Computed Debye temperature, Poisson's ratio and maximum zone-centre phonon frequency without LO shift for a set of crystals of four elements

Listed below are 20 crystals of four elements with their Debye temperature, Poisson's ratio and maximum zone-centre phonon frequency without LO shift, as obtained from PET-MAD-S 1.6 calculations in UPET 0.3.1.

```
crystal     structure  elastic Debye temperature (K)  Poisson's ratio  max. phonon at Γ, no LO shift (cm⁻¹)
TiMoSi2Ge2       F222                            579           0.1916                                 362.6
AlB3As2P2         R3m                            627           0.2088                                 738.4
Li2VSbO6          R-3                            724           0.2333                                 832.7
TaW3C2N2           Cm                            520           0.2433                                 587.3
HfNb2WN4        P-6m2                            557           0.2466                                 666.9
CsRbClF        P4/mmm                            172           0.2749                                 173.7
AlGaAsN            Pc                            404           0.2843                                 783.0
CsRbHfF6         P3m1                            202           0.2917                                 567.2
CaZn2SbP         Pmmm                            280           0.2938                                 314.1
Ta2Nb2CN3          Cm                            506           0.2949                                 767.3
ZrIr3Si3Ge         Pm                            344           0.2996                                 440.1
Al2GaAs2N        P3m1                            390           0.3001                                 588.1
MgZn4SeS4         R3m                            332           0.3098                                 391.9
Li3AgB4C4        P2/m                            693           0.3100                                1038.0
MgSiAsP           R3m                            331           0.3223                                 475.0
ZnCdPF          P-6m2                            301           0.3268                                 364.1
TaNbSiGe         Pmmm                            336           0.3273                                 345.2
YMgScOs         F-43m                            259           0.3385                                 292.7
MgCdSn3Se5         Cm                            149           0.3930                                 210.0
In3BiAs3P        Amm2                            115           0.4421                                 273.4
```

Crystals with a higher Debye temperature tend to have a higher maximum zone-centre phonon frequency without LO shift as well. Against this tendency, the maximum zone-centre phonon frequency without LO shift of TaNbSiGe (345.2 cm⁻¹) is lower than that of CsRbHfF6 (567.2 cm⁻¹), even though the Debye temperature of TaNbSiGe (336 K) is higher than that of CsRbHfF6 (202 K). When the table is divided into the 3 crystals that contain carbon and the rest, mean values of the maximum zone-centre phonon frequency without LO shift of 797.5 cm⁻¹ and 459.9 cm⁻¹ are found.